We look at 7 crystals of space group P4/nmm that contain platinum. The table gives their net spin moment per atom, density and mean nearest-neighbour distance. The values were calculated in VASP 6.6.1 with PBEsol. The mean atomic mass is not a calculated result. It follows from the formula.

| crystal | net moment per atom (μB) | density (g/cm³) | mean atomic mass (u) | mean nearest-neighbour distance (Å) |
|---|---|---|---|---|
| MnPtSb | 1.241 | 10.44 | 124 | 2.665 |
| MnAgPtPb | 1.044 | 13.09 | 141 | 2.807 |
| DyPt2Si2 | 0.942 | 11.97 | 122 | 2.552 |
| FeCoPtMo | 0.913 | 13.02 | 101 | 2.592 |
| CoNiPt | 0.886 | 14.31 | 104 | 2.491 |
| CoNiPt4 | 0.673 | 18.27 | 150 | 2.595 |
| VNiPt | 0.246 | 11.67 | 102 | 2.391 |

The net spin moment per atom and the mean nearest-neighbour distance mostly rise together. A crystal with a larger net spin moment per atom usually has a larger mean nearest-neighbour distance. The trend fails for DyPt2Si2 and CoNiPt4. Their net spin moment per atom values are 0.942 μB and 0.673 μB. Their mean nearest-neighbour distance values are 2.552 Å and 2.595 Å. The mean nearest-neighbour distance of DyPt2Si2 is smaller, although its net spin moment per atom is larger. MnAgPtPb has the largest mean nearest-neighbour distance in the table, 2.807 Å. The smallest mean nearest-neighbour distance belongs to VNiPt, with 2.391 Å.